# Overview of distance to the site's neighbours and density of states near the Fermi level for point defects in crystals that contain tellurium

For 7 point defects in crystals that contain tellurium, the table lists distance to the site's neighbours and density of states near the Fermi level. These are calculated values, obtained with r2SCAN+D3(BJ) in the unnamed plane-wave code.

| crystal | crystal structure | defect | mean distance to neighbours (Å) | DOS within 0.4 eV of the Fermi level (states/eV per atom) |
|---|---|---|---|---|
| Zr3Te2 | I4/mmm | I-doped, cell of 25 atoms | 3.0029 | 0.572 |
| Hf3Te2 | I4/mmm | 5.56% S | 2.6315 | 0.486 |
| TiTe2 | CdI2 type | Sc-doped, cell of 27 atoms | 2.8552 | 0.373 |
| VMo3Te8 | Pm | Br-doped, cell of 24 atoms | 2.5498 | 0.343 |
| W2Te3Se | Pm | 25% Nb | 2.8329 | 0.307 |
| Hf3Te2S4 | P3m1 | Ta-doped, cell of 36 atoms | 2.5097 | 0.266 |
| W3MoTe4S4 | Pm | As-doped, cell of 24 atoms | 2.5215 | 0.235 |

Of all the crystals here, I-doped Zr3Te2 has the highest density of states near the Fermi level (0.572 states/eV per atom) and As-doped W3MoTe4S4 the lowest (0.235 states/eV per atom). On the whole, crystals with a larger distance to the site's neighbours also have a higher density of states near the Fermi level, though not without exceptions. Sc-doped TiTe2 has a larger distance to the site's neighbours than Hf3Te2 with 5.56% S (2.8552 Å against 2.6315 Å), but its density of states near the Fermi level, 0.373 states/eV per atom, is lower than that of Hf3Te2 with 5.56% S, 0.486 states/eV per atom.